We calculated effective electron mass and minimum direct gap for 6 crystals with the cubic perovskite structure. The runs used LDA in Elk. Results are in the table. Geometry relaxation was done with a different method, PBEsol, before these calculations. Unlike the other columns, mean atomic mass is not a calculated value. It is set by the formula.

\begin{tabular}{lrrr}
\hline
crystal & electron mass (mₑ) & minimum direct gap (eV) & mean atomic mass (u) \\
\hline
CsCaF3 & 0.437 & 6.930 & 46.00 \\
CsSrF3 & 0.449 & 6.108 & 55.50 \\
SrHfS3 & 0.200 & 0.933 & 72.46 \\
BaZrO3 & 0.483 & 3.327 & 55.31 \\
CsCdF3 & 0.392 & 4.218 & 60.46 \\
CsPbF3 & 0.408 & 2.553 & 79.42 \\
\hline
\end{tabular}

The minimum direct gap ranges from 0.933 eV for SrHfS3 to 6.930 eV for CsCaF3. Sorting by mean atomic mass roughly reverses the order by minimum direct gap. A higher mean atomic mass mostly means a smaller minimum direct gap. CsSrF3 and BaZrO3 do not fit. With 55.50 u against 55.31 u, CsSrF3 has the higher mean atomic mass. Its minimum direct gap, 6.108 eV, is nonetheless larger than that of BaZrO3, 3.327 eV. CsSrF3 (55.50 u) and BaZrO3 (55.31 u) are close in mean atomic mass. Their minimum direct gap values, 6.108 eV and 3.327 eV, are well apart.